A comparison of density and mean nearest-neighbour distance across crystals that contain vanadium

This table summarises the density and mean nearest-neighbour distance of 12 crystals that contain vanadium. The values are not measured but were calculated with optB88-vdW in CP2K. The mean atomic mass given in the table is not a result of the calculations but follows directly from the formula.

```json
[
  {"crystal": "TaVSi (P4/nmm)", "mean atomic mass (u)": 87, "density (g/cm³)": 9.2, "mean nearest-neighbour distance (Å)": 2.508},
  {"crystal": "TiTaVGe3 (Imm2)", "mean atomic mass (u)": 83, "density (g/cm³)": 7.9, "mean nearest-neighbour distance (Å)": 2.562},
  {"crystal": "V2NiS4 (C2/m)", "mean atomic mass (u)": 41, "density (g/cm³)": 4.6, "mean nearest-neighbour distance (Å)": 2.333},
  {"crystal": "Ti2TaVSi4 (Pmm2)", "mean atomic mass (u)": 55, "density (g/cm³)": 6.2, "mean nearest-neighbour distance (Å)": 2.569},
  {"crystal": "VAs (NiAs type)", "mean atomic mass (u)": 63, "density (g/cm³)": 6.7, "mean nearest-neighbour distance (Å)": 2.519},
  {"crystal": "V2AsP (Amm2)", "mean atomic mass (u)": 52, "density (g/cm³)": 5.9, "mean nearest-neighbour distance (Å)": 2.424},
  {"crystal": "Ti6VW3Si6 (P312)", "mean atomic mass (u)": 66, "density (g/cm³)": 7.3, "mean nearest-neighbour distance (Å)": 2.540},
  {"crystal": "VWS4 (Pmmn)", "mean atomic mass (u)": 61, "density (g/cm³)": 5.6, "mean nearest-neighbour distance (Å)": 2.378},
  {"crystal": "V2Mo2Si5Ge3 (Amm2)", "mean atomic mass (u)": 54, "density (g/cm³)": 6.3, "mean nearest-neighbour distance (Å)": 2.607},
  {"crystal": "Ti3VWSi3 (P6_322)", "mean atomic mass (u)": 58, "density (g/cm³)": 6.4, "mean nearest-neighbour distance (Å)": 2.541},
  {"crystal": "V3WSi2Ge2 (Pm)", "mean atomic mass (u)": 67, "density (g/cm³)": 7.6, "mean nearest-neighbour distance (Å)": 2.533},
  {"crystal": "VRu (CsCl type)", "mean atomic mass (u)": 76, "density (g/cm³)": 9.3, "mean nearest-neighbour distance (Å)": 2.600}
]
```

Crystals with a higher mean atomic mass tend, on the whole, to have a higher density as well. VWS4 departs from this tendency. Its mean atomic mass is higher than that of V2Mo2Si5Ge3 (61 u against 54 u), yet its density is lower (5.6 g/cm³ against 6.3 g/cm³). Density is the mean atomic mass divided by the volume per atom. For VWS4, the volume per atom is 17.9 Å³, against 14.3 Å³ for V2Mo2Si5Ge3, and this larger volume more than offsets its heavier atoms. That is why VWS4 is the less dense crystal.